Crystals that contain copper: volume per atom and density

We calculate the volume per atom and density of 8 crystals that contain copper. We use PBEsol and run the calculations in VASP. The table below shows the results. The column of mean atomic mass needs no calculation. The formula determines it.

```
crystal,volume per atom (Å³),density (g/cm³),mean atomic mass (u)
Cs3CuO (P6_3/mmc),37.3,4.26,96
AlCuTe2 (P3m1),27.1,5.30,86
Cu3AsSe4 (Pmm2),21.2,5.69,73
Cu2BrCl (Amm2),17.1,5.89,61
CuF (wurtzite),11.1,6.18,41
Cu2SnO3 (Imm2),12.9,6.33,49
SrCdCuPd (F-43m),20.2,7.61,92
Cu2Ir (P-3m1),12.5,14.10,106
```

The table shows a trend. The density is usually lower in crystals whose volume per atom is larger. An exception is SrCdCuPd against CuF. Its volume per atom is larger (20.2 Å³ against 11.1 Å³), yet its density is higher (7.61 g/cm³ against 6.18 g/cm³). The atoms of SrCdCuPd are heavier on average than those of CuF, at 92 u against 41 u. This explains the higher density of SrCdCuPd, even though its volume per atom is larger. CuF shows the smallest volume per atom, 11.1 Å³. Cs3CuO shows the largest, 37.3 Å³.